### Computed lattice parameter c, minimum direct gap, density and mean nearest-neighbour distance for crystals with the wurtzite structure

Calculations with rVV10 in Quantum ESPRESSO 7.5 gave the lattice parameter c, minimum direct gap, density and mean nearest-neighbour distance of 8 crystals with the wurtzite structure, which are collected in the table below.

```
crystal  c (Å)  minimum direct gap (eV)  density (g/cm³)  mean nearest-neighbour distance (Å)
CdSe      7.16                    0.280             5.36                                2.679
ZnSe      6.68                    0.917             5.02                                2.492
GeTe      6.33                    1.192             4.65                                2.835
GaP       6.42                    1.239             3.98                                2.386
AlAs      6.69                    1.528             3.54                                2.492
GaN       5.27                    1.539             5.83                                1.977
SiC       5.11                    4.051             3.11                                1.905
BN        4.25                    8.236             3.40                                1.575
```

The minimum direct gap and the mean nearest-neighbour distance generally moved in opposite directions: a larger minimum direct gap mostly went with a smaller mean nearest-neighbour distance. Compared with CdSe, GeTe had a larger minimum direct gap, 1.192 eV against 0.280 eV, and yet a larger mean nearest-neighbour distance, 2.835 Å against 2.679 Å, contrary to the tendency. The crystals AlAs and GaN had nearly the same minimum direct gap (1.528 eV and 1.539 eV) but clearly different values of mean nearest-neighbour distance (2.492 Å and 1.977 Å).